Calculated elastic constant C44, mean nearest-neighbour distance and Young's modulus across crystals of three elements

Using PET-OMAD-S in UPET 0.3.1, we calculated the elastic constant C44, mean nearest-neighbour distance and Young's modulus of 14 crystals of three elements, and the results are listed below. Mean atomic mass needs no calculation of the crystal. It is fixed by the formula.

| crystal | structure | C44 (GPa) | mean nearest-neighbour distance (Å) | Young's modulus (GPa) | mean atomic mass (u) |
|---|---|---|---|---|---|
| TiAlNi2 | Heusler | 98 | 2.5236 | 172.3 | 48 |
| MgAg6Cl8 | Fm-3m | 6 | 2.6200 | 24.8 | 64 |
| YGa3N4 | Pm-3m | 144 | 2.2271 | 296.4 | 44 |
| Si4GeC5 | P3m1 | 144 | 1.8940 | 392.5 | 25 |
| Hf2NbC3 | I4/mmm | 132 | 2.2489 | 405.4 | 81 |
| GaCN2 | P6_3/mmc | 53 | 1.4847 | 138.3 | 27 |
| PdPtTe2 | R3m | 23 | 2.6220 | 39.6 | 139 |
| Sc3SnB | Pm-3m | 59 | 2.4913 | 161.6 | 53 |
| Na3SI | Pm-3m | 8 | 2.8474 | 29.6 | 46 |
| Li3VTe4 | P-43m | 0 | 2.5902 | 5.1 | 73 |
| ZrTiC2 | P-6m2 | 189 | 1.9859 | 372.3 | 41 |
| NbGaC2 | P3m1 | 35 | 2.0173 | 127.4 | 47 |
| CrW3O12 | R-3 | 55 | 1.8588 | 111.1 | 50 |
| TiNbIr6 | P-6m2 | 147 | 2.7073 | 425.1 | 162 |

For Young's modulus, the extremes are TiNbIr6 (425.1 GPa), with the highest value, and Li3VTe4 (5.1 GPa), with the lowest value. In most cases, the crystals with a higher elastic constant C44 also show a higher Young's modulus. Counterexample: ZrTiC2, elastic constant C44 189 GPa, Young's modulus 372.3 GPa, against Hf2NbC3, elastic constant C44 132 GPa, Young's modulus 405.4 GPa. The elastic constant C44 is higher for ZrTiC2, the Young's modulus lower. A mean Young's modulus of 323.2 GPa applies to the 3 crystals that contain titanium, against 157.4 GPa for all other entries.